Consider 8 crystals that contain tin. For each of them, formation energy and mean nearest-neighbour distance were calculated with PET-OMat-S, using UPET, and the results are collected in the table.

| crystal | structure | formation energy (eV/atom) | mean nearest-neighbour distance (Å) |
|---|---|---|---|
| SiSnC8 | P1 | 0.7619 | 1.6453 |
| Si3Sn2 | C2/m | 0.1213 | 2.4704 |
| SiSn | Pnnm | 0.1184 | 2.4908 |
| SiGeSn | Imm2 | 0.1034 | 2.5058 |
| CoNi3Au2Sn2 | Fmmm | −0.0534 | 2.6973 |
| LaGe2Sn2 | P-3m1 | −0.3186 | 2.8910 |
| SnPb2Te2Se | Cm | −0.4117 | 3.0800 |
| SnPb2TeSe2 | Imm2 | −0.4591 | 3.0668 |

At the top of the range stands SnPb2Te2Se, with a mean nearest-neighbour distance of 3.0800 Å. At the bottom stands SiSnC8, with 1.6453 Å. Next, set formation energy against mean nearest-neighbour distance. On the whole, the crystals with a higher formation energy are those with a smaller mean nearest-neighbour distance. Against the tendency, SnPb2Te2Se combines a higher formation energy than SnPb2TeSe2 (−0.4117 eV/atom against −0.4591 eV/atom) with a mean nearest-neighbour distance that is larger (3.0800 Å against 3.0668 Å).